# Results for films that contain selenium: band gap, ionisation energy and electron affinity

The table lists band gap, ionisation energy and electron affinity for 14 films that contain selenium, calculated with r2SCAN in VASP.

```json
[
  {"crystal": "Li2Se(110)", "crystal structure": "antifluorite", "film": "17.0 Å", "band gap (eV)": 3.6, "ionisation energy (eV)": 5.5, "electron affinity (eV)": 1.9},
  {"crystal": "Zn2BeSeS2(010)", "crystal structure": "Imm2", "film": "22.2 Å", "band gap (eV)": 3.2, "ionisation energy (eV)": 6.1, "electron affinity (eV)": 2.9},
  {"crystal": "MgSe(11-20)", "crystal structure": "wurtzite", "film": "4.2 Å", "band gap (eV)": 3.7, "ionisation energy (eV)": 6.7, "electron affinity (eV)": 3.0},
  {"crystal": "MgZn2Se3(11-20)", "crystal structure": "P3m1", "film": "4.1 Å", "band gap (eV)": 3.0, "ionisation energy (eV)": 6.2, "electron affinity (eV)": 3.2},
  {"crystal": "Pb2SeS(100)", "crystal structure": "P4/nmm", "film": "8.5 Å", "band gap (eV)": 1.4, "ionisation energy (eV)": 4.7, "electron affinity (eV)": 3.3},
  {"crystal": "BeSe(110)", "crystal structure": "zinc blende", "film": "20.1 Å", "band gap (eV)": 2.8, "ionisation energy (eV)": 6.2, "electron affinity (eV)": 3.4},
  {"crystal": "ZnCd2Se2S(100)", "crystal structure": "I-4m2", "film": "4.2 Å", "band gap (eV)": 2.4, "ionisation energy (eV)": 5.9, "electron affinity (eV)": 3.6},
  {"crystal": "Cd2TeSe(11-20)", "crystal structure": "P3m1", "film": "8.9 Å", "band gap (eV)": 1.9, "ionisation energy (eV)": 5.8, "electron affinity (eV)": 3.9},
  {"crystal": "Ge4SnTe4Se(11-20)", "crystal structure": "R3m", "film": "4.2 Å", "band gap (eV)": 1.0, "ionisation energy (eV)": 5.0, "electron affinity (eV)": 4.0},
  {"crystal": "ZnHgTeSe(11-20)", "crystal structure": "P3m1", "film": "8.5 Å", "band gap (eV)": 1.5, "ionisation energy (eV)": 5.5, "electron affinity (eV)": 4.0},
  {"crystal": "Zn2CdHg3Se3S3(10-10)", "crystal structure": "P31m", "film": "6.2 Å", "band gap (eV)": 2.1, "ionisation energy (eV)": 6.2, "electron affinity (eV)": 4.1},
  {"crystal": "BiSeI(010)", "crystal structure": "Pnma", "film": "6.3 Å", "band gap (eV)": 1.6, "ionisation energy (eV)": 5.8, "electron affinity (eV)": 4.1},
  {"crystal": "CdSe(10-10)", "crystal structure": "wurtzite", "film": "14.9 Å", "band gap (eV)": 1.4, "ionisation energy (eV)": 6.0, "electron affinity (eV)": 4.5},
  {"crystal": "GaTlSe2(100)", "crystal structure": "I4/mcm", "film": "8.0 Å", "band gap (eV)": 1.2, "ionisation energy (eV)": 6.1, "electron affinity (eV)": 4.9}
]
```

GaTlSe2(100) tops the table in electron affinity with 4.9 eV, while Li2Se(110) comes last with 1.9 eV. In most pairs, the crystal with the larger band gap has the smaller electron affinity. Compare Zn2CdHg3Se3S3(10-10) with Pb2SeS(100). With 2.1 eV, Zn2CdHg3Se3S3(10-10) has a larger band gap than Pb2SeS(100) (1.4 eV), and still its electron affinity of 4.1 eV is larger than that of Pb2SeS(100), which is 3.3 eV.